Results for crystals that contain antimony: density and volume per atom

For this sheet I ran MACE-MPA-0+D3(BJ) calculations in MACE on 12 crystals that contain antimony. The table gives the resulting density and volume per atom. The mean atomic mass is not a result of my calculations. It follows directly from the formula.

| crystal | density (g/cm³) | mean atomic mass (u) | volume per atom (Å³) |
|---|---|---|---|
| Li2BiSbO6 (Amm2) | 4.910 | 44.1 | 14.90 |
| B6Sb5N (P31m) | 6.056 | 57.3 | 15.71 |
| Al2Ga2SbAs3 (Cmm2) | 4.645 | 67.5 | 24.13 |
| Ga3SbAsP (Cm) | 5.087 | 72.8 | 23.77 |
| Ga2In2SbP3 (Cmm2) | 4.847 | 73.0 | 25.00 |
| Sb4Se5S (Pmn2_1) | 5.625 | 91.4 | 26.98 |
| ZnSb (Pbca) | 6.395 | 93.6 | 24.30 |
| Sb2TeSe2 (R-3m) | 6.304 | 105.8 | 27.87 |
| AlIn4Sb5 (Imm2) | 5.440 | 109.5 | 33.42 |
| TaNb3Sb4 (Cm) | 9.426 | 118.3 | 20.85 |
| BiSb3Te5Se (Cm) | 6.969 | 129.1 | 30.77 |
| BiSbTe3 (R3m) | 7.240 | 142.7 | 32.73 |

Crystals with a higher mean atomic mass mostly have a larger volume per atom as well. Not every pair follows this. For TaNb3Sb4 the mean atomic mass is 118.3 u and for Ga2In2SbP3 it is 73.0 u, so TaNb3Sb4 has the higher mean atomic mass, yet the volume per atom of TaNb3Sb4, 20.85 Å³, is smaller than that of Ga2In2SbP3, 25.00 Å³. The volume per atom ranges from 14.90 Å³ for Li2BiSbO6 up to 33.42 Å³ for AlIn4Sb5.